The values in the table below are the effective electron masses of 6 crystals of two elements, calculated with GFN1-xTB using tblite. The crystal structures themselves had been relaxed beforehand with PBE. The column with the mean atomic mass needs no calculation, as it is fixed by the formula.

| crystal | electron mass (mₑ) | mean atomic mass (u) |
|---|---|---|
| Si9Ge (R3m) | 0.34 | 32.5 |
| Si13Ge (R3m) | 0.35 | 31.3 |
| SiC (R3m) | 0.57 | 20.0 |
| SiC (P3m1) | 0.63 | 20.0 |
| Si3N4 (I-43d) | 0.68 | 20.0 |
| Si3N4 (P31c) | 0.85 | 20.0 |

The effective electron mass and the mean atomic mass broadly run against each other here, so that a larger effective electron mass usually comes with a lower mean atomic mass. The largest effective electron mass belongs to Si3N4 (P31c) and the smallest effective electron mass belongs to Si9Ge, with values of 0.85 mₑ and 0.34 mₑ.